This table lists the mean nearest-neighbour distance and density of 11 crystals of space group Pm-3, as calculated with PET-OMat-S in UPET 0.3.1. Mean atomic masses in the table follow from the formulas and are not results of the calculations.

| crystal | mean atomic mass (u) | mean nearest-neighbour distance (Å) | density (g/cm³) |
|---|---|---|---|
| Cr6HgGe | 73.1 | 2.220 | 9.4 |
| Cr6GaPb | 73.6 | 2.224 | 9.2 |
| Mn6FeNi | 55.5 | 2.277 | 8.5 |
| CoRhMo6 | 92.2 | 2.502 | 10.2 |
| AlPtMo6 | 99.7 | 2.529 | 10.7 |
| ZnNiW6 | 153.4 | 2.550 | 16.6 |
| PtIrMo6 | 120.4 | 2.554 | 12.9 |
| Nb6AlIr | 97.1 | 2.652 | 9.2 |
| Nb6GaSn | 93.2 | 2.665 | 8.5 |
| Ta6GaPb | 170.3 | 2.686 | 15.3 |
| Nb6SnPb | 110.4 | 2.723 | 9.5 |

The largest mean nearest-neighbour distance in the table belongs to Nb6SnPb (2.723 Å), the smallest to Cr6HgGe (2.220 Å). Where the mean atomic mass is higher, the mean nearest-neighbour distance tends to be larger too. Compared with Nb6GaSn, ZnNiW6 has the higher mean atomic mass (153.4 u against 93.2 u), yet its mean nearest-neighbour distance, at 2.550 Å against 2.665 Å, is smaller.